For 11 films that contain chlorine I have computed the electron affinity and minimum direct gap with HSE06@PBE, using GPAW. The results are collected in the table below. I did not relax the structures with the method used for the properties but beforehand, with PBEsol.

| crystal | crystal structure | film | electron affinity (eV) | minimum direct gap (eV) |
|---|---|---|---|---|
| AgCl(10-10) | wurtzite | 10.9 Å | 4.723 | 2.8 |
| PbCl2(010) | Pnma | 4.5 Å | 3.695 | 4.1 |
| CsAgCl2(001) | – | 11 Å, Ag at the surface | 2.271 | 4.3 |
| Mg3H2Cl4(100) | I4/mmm | 3.6 Å | 2.933 | 5.4 |
| CsCl(001) | rock salt | 3.5 Å | 1.046 | 5.6 |
| CsRbCl2(10-10) | P-3m1 | 4.0 Å | 1.325 | 5.7 |
| Cs2HfCl6(111) | Fm-3m | 11.9 Å | 1.950 | 5.9 |
| Li5BrCl4(010) | Immm | 10.3 Å | 1.010 | 6.0 |
| RbCl(001) | rock salt | 16.3 Å | 0.971 | 6.1 |
| Ca3Mg2Cl10(001) | – | 10 Å, Mg at the surface | 2.132 | 6.4 |
| BaCl2(001) | Pnma | 9.4 Å | 1.276 | 6.6 |

I find that electron affinity and minimum direct gap tend to move in opposite directions: where the electron affinity is larger, the minimum direct gap is usually smaller. I note an exception in Ca3Mg2Cl10(001) and CsCl(001). Although Ca3Mg2Cl10(001) has a larger electron affinity (2.132 eV) than CsCl(001) (1.046 eV), its minimum direct gap of 6.4 eV is larger than the 5.6 eV found for CsCl(001). Of the crystals in the table, AgCl(10-10) has the largest electron affinity, 4.723 eV, and RbCl(001) the smallest, 0.971 eV.